Crystals of two elements: maximum zone-centre phonon frequency without LO shift, mean nearest-neighbour distance and transverse speed of sound

What follows are the calculated maximum zone-centre phonon frequency without LO shift, mean nearest-neighbour distance and transverse speed of sound of 14 crystals of two elements. The method was PET-OMat-S, and the program was UPET.

| crystal | max. phonon at Γ, no LO shift (cm⁻¹) | mean nearest-neighbour distance (Å) | transverse speed of sound (km/s) |
|---|---|---|---|
| Hf6C5 (C2/m) | 671.7 | 2.2414 | 3.48 |
| Ge3C (R3m) | 594.5 | 2.1394 | 2.92 |
| Mn2P (I4/mcm) | 493.0 | 2.3137 | 3.20 |
| Si3Ge5 (P-43m) | 391.5 | 2.4359 | 3.50 |
| Fe2Ni (Cmcm) | 293.6 | 2.4783 | 2.52 |
| Fe2Ni (I4/mmm) | 277.8 | 2.4761 | 2.41 |
| CoRh (P3m1) | 267.1 | 2.5248 | 3.23 |
| PtRu5 (P-6m2) | 261.2 | 2.6408 | 3.20 |
| Ge3Pb (P6_3mc) | 239.0 | 2.5746 | 1.96 |
| ThPt5 (P6/mmm) | 225.1 | 2.7761 | 2.06 |
| TiCo (CsCl type) | 218.6 | 2.5827 | 3.05 |
| Ta3As5 (Pmmm) | 209.2 | 2.7365 | 2.17 |
| In2Ni (I4/mcm) | 193.0 | 2.7340 | 1.59 |
| LaY (R-3m) | 98.9 | 3.6238 | 1.95 |

The maximum zone-centre phonon frequency without LO shift spans a range from 98.9 cm⁻¹ for LaY to 671.7 cm⁻¹ for Hf6C5. There is a clear tendency here. The maximum zone-centre phonon frequency without LO shift is usually lower when the mean nearest-neighbour distance is larger. ThPt5 and In2Ni go against this tendency. ThPt5 has the larger mean nearest-neighbour distance, 2.7761 Å against 2.7340 Å. Yet its maximum zone-centre phonon frequency without LO shift is higher, 225.1 cm⁻¹ against 193.0 cm⁻¹.